**Calculated defect formation energy and maximum shift of a host atom of phosphorus interstitials**

This table gives the defect formation energy and maximum shift of a host atom of 6 phosphorus interstitials. All values were calculated with PET-OMat-S using UPET 0.3.1.

```
crystal     crystal structure                            defect  defect formation energy (eV)  max. shift of a host atom (Å)
Hf2Ti2P3                   R3  P interstitial, cell of 29 atoms                          2.74                          0.960
Al3GaP4                 P-43m  P interstitial, cell of 33 atoms                          3.18                          1.113
BP                   wurtzite  P interstitial, cell of 37 atoms                          8.08                          1.130
GaP                      R-3m  P interstitial, cell of 29 atoms                          3.30                          0.924
GaIn4As2P3                 Cm  P interstitial, cell of 31 atoms                          1.91                          0.884
SrLa2P2Cl2                 Cc  P interstitial, cell of 29 atoms                          1.19                          0.436
```

The lowest defect formation energy in this set is that of the P interstitial in SrLa2P2Cl2 (1.19 eV), and the highest is that of the P interstitial in BP (8.08 eV). Looking at the maximum shifts of a host atom and defect formation energies together, a larger maximum shift of a host atom is mostly accompanied by a higher defect formation energy. This does not hold for the P interstitial in Hf2Ti2P3 and the P interstitial in GaP. Although the maximum shift of a host atom of the P interstitial in Hf2Ti2P3 is larger (0.960 Å compared with 0.924 Å), its defect formation energy of 2.74 eV is lower than the 3.30 eV of the P interstitial in GaP.

The defects are neutral, and their energies are for atoms exchanged with the pure elements.